### Computed density, longitudinal speed of sound and Young's modulus for crystals of space group P6/mmm

We calculated the density, longitudinal speed of sound and Young's modulus of 6 crystals of space group P6/mmm with HSE06 as implemented in the unnamed code, and the table that follows reports the values obtained. Unlike the other columns, the mean atomic mass was not calculated but derived from the formula of each crystal.

```
crystal   density (g/cm³)  longitudinal speed of sound (km/s)  Young's modulus (GPa)  mean atomic mass (u)
IrSn                13.17                                 4.8                  231.2                 155.5
CdRe3Ge2            12.72                                 5.1                  240.0                 136.0
TaCu2               12.43                                 4.8                  221.8                 102.7
CoSn                 9.02                                 5.4                  218.9                  88.8
Cu2Mo                9.56                                 5.6                  220.8                  74.3
TiCu2                7.32                                 5.5                  158.4                  58.3
```

At the upper end of the Young's modulus values stands CdRe3Ge2 with 240.0 GPa, and at the lower end stands TiCu2 with 158.4 GPa. The density and the Young's modulus broadly rise together: crystals whose density is higher usually also have a higher Young's modulus. One pair that departs from this trend is IrSn and CdRe3Ge2. Although the density of IrSn is higher (13.17 g/cm³ compared with 12.72 g/cm³), its Young's modulus of 231.2 GPa is lower than the 240.0 GPa found for CdRe3Ge2.